Numerical results for crystals of space group Pm-3m: mean nearest-neighbour distance and minimum direct gap

Calculations with r2SCAN in the unnamed code gave the mean nearest-neighbour distance and minimum direct gap of 7 crystals of space group Pm-3m, which the table reports. The mean atomic mass requires no calculation. It is fixed by the formula.

```
crystal,mean nearest-neighbour distance (Å),minimum direct gap (eV),mean atomic mass (u)
Na3ClO,2.4181,2.7,24
Zr3SnO8,2.1980,1.0,43
Sr3MgO4,2.5028,2.8,44
Sr3CdO4,2.5268,1.2,55
Ca4TeSe3,3.0300,2.3,66
Ba3SrO4,2.7310,2.5,70
Ba3SrTe4,3.4924,2.0,126
```

Ordering the crystals by mean nearest-neighbour distance shows that the mean atomic mass is generally higher where the mean nearest-neighbour distance is larger. Na3ClO and Zr3SnO8 depart from this tendency. The mean nearest-neighbour distance of Na3ClO is larger (2.4181 Å against 2.1980 Å), but its mean atomic mass is lower (24 u against 43 u). Of all entries, Ba3SrTe4 has the largest mean nearest-neighbour distance (3.4924 Å) and Zr3SnO8 the smallest mean nearest-neighbour distance (2.1980 Å).